**Crystals of two elements: minimum direct gap, Debye temperature and entropy at 298 K**

The table below lists the minimum direct gap, Debye temperature and entropy at 298 K of 9 crystals of two elements, all calculated with LDA in Quantum ESPRESSO.

\begin{tabular}{lrrrr}
\hline
crystal & structure & minimum direct gap (eV) & elastic Debye temperature (K) & entropy at 298 K (J/(K·mol of atoms)) \\
\hline
HgF2 & fluorite & 0.57 & 197.75 & 33 \\
MgO & rock salt & 5.04 & 956.73 & 13 \\
BaS & rock salt & 1.99 & 260.06 & 39 \\
SrS & rock salt & 2.62 & 346.47 & 33 \\
CaCl2 & fluorite & 4.46 & 299.69 & 34 \\
CaF2 & fluorite & 7.63 & 531.64 & 22 \\
CaO & rock salt & 3.81 & 691.24 & 19 \\
MgS & rock salt & 3.82 & 588.88 & 25 \\
CaTe & rock salt & 2.34 & 260.80 & 39 \\
\hline
\end{tabular}

In most of the table, the Debye temperature falls as the entropy at 298 K rises, so that a higher entropy at 298 K tends to come with a lower Debye temperature. CaTe and HgF2 go against this. Although CaTe has the higher entropy at 298 K of the two (39 J/(K·mol of atoms) and 33 J/(K·mol of atoms)), its Debye temperature of 260.80 K is higher than the 197.75 K of HgF2.